Here are 9 crystals of space group Pm that contain nitrogen. We calculated their band gaps with AM05, using SIESTA 5.4.2. Before these runs, the structures had already been relaxed, using PBEsol. Don't count the mean atomic mass as a result. It comes from the formula alone.

| crystal | band gap (eV) | mean atomic mass (u) |
|---|---|---|
| Zr4HfWN6 | 0.000 | 67.61 |
| Zr4HfVN6 | 0.000 | 56.53 |
| Zr4HfTiN6 | 0.000 | 56.27 |
| Zr4HfAlN6 | 0.000 | 54.53 |
| Al3Ga5In2N10 | 0.683 | 39.96 |
| Y3Sc6GaN10 | 0.217 | 37.31 |
| Al5Ga3In2N10 | 1.239 | 35.69 |
| YSc6Ga3N10 | 0.758 | 35.39 |
| Si5GeN8 | 3.932 | 23.22 |

Now group them. Crystals that contain zirconium: 4 of them, mean band gap 0.000 eV. All the others: mean band gap 1.366 eV. The band gap and the mean atomic mass mostly pull in opposite directions. The crystals with the larger band gap tend to have the lower mean atomic mass. Here's an exception. The band gap of Al3Ga5In2N10, 0.683 eV, is larger than the 0.217 eV of Y3Sc6GaN10. Even so, the mean atomic mass of Al3Ga5In2N10 is higher: 39.96 u, where Y3Sc6GaN10 has 37.31 u.